### Crystals of space group Imm2: calculated shear modulus and longitudinal speed of sound

This table collects calculated shear modulus and longitudinal speed of sound for 10 crystals of space group Imm2, obtained with SevenNet-0 in SevenNet 0.13.0.

```
crystal         shear modulus (GPa)  longitudinal speed of sound (km/s)
TiNbO4                        14.81                                6.06
NaLi2Lu3Rh3Sb3                18.14                                3.68
Nb2PbS                        25.60                                4.35
SiGe                          32.79                                5.44
TiTaMo2                       37.41                                4.93
Nb2CO                         85.31                                6.90
ZrHfSiGeO8                   106.64                                7.55
TaNbC2                       109.66                                6.21
VWN2                         113.52                                6.46
TaNb5N6                      152.53                                7.59
```

Crystals with a higher shear modulus mostly have a higher longitudinal speed of sound as well, though not without exception. Compare Nb2PbS and TiNbO4: the shear modulus is 25.60 GPa for Nb2PbS and 14.81 GPa for TiNbO4, yet the longitudinal speed of sound of Nb2PbS, 4.35 km/s, is lower than that of TiNbO4, 6.06 km/s. TaNbC2 and Nb2CO also break the tendency: TaNbC2 has the higher shear modulus, 109.66 GPa compared with 85.31 GPa, while its longitudinal speed of sound of 6.21 km/s is lower than the 6.90 km/s of Nb2CO. Of all entries, TaNb5N6 has the highest shear modulus, 152.53 GPa, and TiNbO4 the lowest, 14.81 GPa. The mean shear modulus is 99.87 GPa among the 3 crystals that contain tantalum and 56.69 GPa among the others.